**Calculated mean nearest-neighbour distance, band gap and effective electron mass for crystals of space group Amm2 that contain nitrogen**

For 7 crystals of space group Amm2 that contain nitrogen I calculated the mean nearest-neighbour distance, band gap and effective electron mass with r2SCAN, using VASP 6.6.1, and collected the results in the table below. Only the mean atomic mass is not a result of the calculations, since it is just the formula weight divided by the number of atoms.

```
crystal        mean atomic mass (u)  mean nearest-neighbour distance (Å)  band gap (eV)  electron mass (mₑ)
Sc3Al2BN6                     23.64                               1.8499           1.22                0.78
Sc2Al3InN6                    30.81                               2.0480           2.03                0.47
YScAlN3                       33.81                               2.1258           0.81                0.35
Sc6AlGa2InN10                 34.55                               2.1487           0.74                0.31
Ga3AlN4                       36.52                               1.9185           2.66                0.21
HfPN3                         50.30                               1.7232           1.22                0.53
Y2AlIn3N6                     52.77                               2.1863           0.95                0.15
```

As a rough rule, crystals with a larger mean nearest-neighbour distance here tend to have a smaller effective electron mass, though not in every case. Compare YScAlN3 with Ga3AlN4. Although YScAlN3 has the larger mean nearest-neighbour distance, 2.1258 Å against 1.9185 Å, its effective electron mass of 0.35 mₑ is larger than that of Ga3AlN4, 0.21 mₑ. Splitting the table helps here: 4 crystals contain scandium, with a mean effective electron mass of 0.48 mₑ, while the others average 0.30 mₑ.